This table holds effective hole mass and band gap of 11 crystals that contain oxygen, each computed with SCAN using VASP.

```
crystal     structure  hole mass (mₑ)  band gap (eV)
MgAs2O6       P-42_1m           2.319            0.6
V2MoO8           Cmm2           1.874            1.0
Ta2PbBi2O9     I4/mmm           0.827            2.1
MgZnO2          P-4m2           0.907            2.5
HfTiPb2O6        P4mm           0.538            2.8
NaPCO             R3m           1.207            2.8
KLuZr2O6         Pmm2           2.587            4.2
LuTa2AlO8          P2           1.767            4.2
LaLuTa2O8          P2           2.470            4.5
LaLuAl2O6         R32           0.975            5.4
BeO          P4_2/mnm           1.201            8.1
```

KLuZr2O6 has the largest effective hole mass (2.587 mₑ), HfTiPb2O6 the smallest (0.538 mₑ). This table shows no consistent relation between the band gap and the effective hole mass. The mean effective hole mass is 1.950 mₑ among the 4 crystals that contain lutetium and 1.268 mₑ among the rest. Whether every crystal here can actually be made is not settled by calculations of this kind. Some are known only on paper.